Below are 6 crystals that contain tin. Their degree of spin polarisation near the Fermi level and maximum atomic spin moment were calculated with WC. The program was SIESTA. The atomic positions and cells had already been relaxed with PBE. Note the difference between the columns. The mean atomic mass follows from the formula, not from the calculations.

| crystal | structure | degree of spin polarisation (%) | max. spin moment of an atom (μB) | mean atomic mass (u) |
|---|---|---|---|---|
| ZnFeNiSn | P4mm | 53.8 | 2.5 | 74.7 |
| MnGeSn | P4/nmm | 30.8 | 3.0 | 82.1 |
| MnNi2Sn | Heusler | 24.1 | 3.7 | 72.8 |
| Mn2GaAg4Sn | R-3m | 20.0 | 4.1 | 91.2 |
| MnCu2SnS4 | I-42m | 16.8 | 4.2 | 53.6 |
| MnSnSe3 | R3 | 14.5 | 4.1 | 82.1 |

The degree of spin polarisation near the Fermi level ranges from 14.5 % for MnSnSe3 to 53.8 % for ZnFeNiSn. Compare the degree of spin polarisation near the Fermi level with the maximum atomic spin moment. Where the degree of spin polarisation near the Fermi level is higher, the maximum atomic spin moment tends to be smaller. The tendency does not hold for MnCu2SnS4 and MnSnSe3. The degree of spin polarisation near the Fermi level of MnCu2SnS4 is 16.8 %, that of MnSnSe3 is 14.5 %. The maximum atomic spin moment of MnCu2SnS4 is 4.2 μB, that of MnSnSe3 is 4.1 μB, so it is larger for MnCu2SnS4.